PET-OMAD-S calculations in UPET supplied the formation energy and mean nearest-neighbour distance of the 6 crystals that contain aluminium in the following table.

| crystal | structure | formation energy (eV/atom) | mean nearest-neighbour distance (Å) |
|---|---|---|---|
| Al7Tl | R-3m | 0.116 | 2.838 |
| TiAl4 | R-3m | -0.108 | 2.787 |
| Al3Ga2Sb4As | R3m | -0.162 | 2.593 |
| Al2SbP2N | I-4m2 | -0.217 | 2.204 |
| Al2Ga2InP5 | I-4m2 | -0.416 | 2.383 |
| AlGa4InN6 | P3 | -0.649 | 1.939 |

The formation energy ranges from -0.649 eV/atom for AlGa4InN6 to 0.116 eV/atom for Al7Tl. The mean nearest-neighbour distance and the formation energy broadly go together: crystals whose mean nearest-neighbour distance is larger mostly have a higher formation energy. A departure from this is found for Al2Ga2InP5 and Al2SbP2N. Although the mean nearest-neighbour distance of Al2Ga2InP5 is larger (2.383 Å versus 2.204 Å), its formation energy is lower (-0.416 eV/atom versus -0.217 eV/atom).